# Elemental crystals: longitudinal speed of sound, volume per atom and minimum optical phonon frequency

Below are 10 elemental crystals. The columns give their longitudinal speed of sound, volume per atom and minimum optical phonon frequency. These values come from PET-OMAD-S calculations in UPET 0.3.1.

| crystal | longitudinal speed of sound (km/s) | volume per atom (Å³) | min. optical phonon at Γ (cm⁻¹) |
|---|---|---|---|
| Bi (R-3m) | 2.3 | 34.41 | 64.2 |
| Te (P3_121) | 3.2 | 31.83 | 80.1 |
| Ge (Ia-3) | 4.2 | 20.86 | 62.0 |
| Ga (Cmce) | 3.9 | 19.08 | 72.5 |
| Nb (Fd-3m) | 4.8 | 18.25 | 110.4 |
| Si (R-3) | 7.2 | 17.62 | 115.2 |
| Si (I4_1/amd) | 7.5 | 15.04 | 139.3 |
| P (R-3m) | 7.1 | 14.93 | 237.2 |
| Ir (R-3m) | 5.3 | 14.04 | 111.2 |
| Cu (R-3m) | 4.9 | 11.33 | 92.6 |

The highest minimum optical phonon frequency belongs to P, with 237.2 cm⁻¹. The lowest belongs to Ge, with 62.0 cm⁻¹. The longitudinal speed of sound mostly grows with the minimum optical phonon frequency. A few crystals may break this pattern. An exception: Te has a minimum optical phonon frequency of 80.1 cm⁻¹, above the 62.0 cm⁻¹ of Ge. Its longitudinal speed of sound, 3.2 km/s, is lower than the 4.2 km/s of Ge.